The table lists the band gap, electron affinity and ionisation energy of 8 films with (110) faces, calculated with r2SCAN in the unnamed plane-wave code. The geometries used here come from an earlier relaxation with PBE.

| crystal | crystal structure | film | band gap (eV) | electron affinity (eV) | ionisation energy (eV) |
|---|---|---|---|---|---|
| Na5La3Sm2O10(110) | – | 8 Å, Sm at the surface | 1.006 | 2.480 | 3.49 |
| Sn4PbTe4Se(110) | I4mm | 12.8 Å | 0.668 | 3.635 | 4.30 |
| ReMoTe2S2(110) | Imm2 | 10.2 Å | 0.231 | 4.475 | 4.71 |
| InAs(110) | zinc blende | 10.9 Å | 0.866 | 4.242 | 5.11 |
| InCuSe2(110) | I-42d | 8.3 Å | 0.785 | 4.368 | 5.15 |
| MgZnSe2(110) | P4/mmm | 10.9 Å | 0.205 | 5.133 | 5.34 |
| TaAgS3(110) | Cmcm | 13.2 Å | 0.215 | 5.568 | 5.78 |
| V2Cd2O7(110) | C2/m | 11.1 Å | 3.008 | 4.537 | 7.54 |

The electron affinity and the ionisation energy tend to rise together. Where the electron affinity is larger, the ionisation energy is mostly higher. The tendency does not hold for ReMoTe2S2(110) and InAs(110). Although ReMoTe2S2(110) has the larger electron affinity, 4.475 eV against 4.242 eV, its ionisation energy of 4.71 eV is lower than the 5.11 eV of InAs(110). TaAgS3(110) has the largest electron affinity in the table, 5.568 eV, and Na5La3Sm2O10(110) the smallest, 2.480 eV.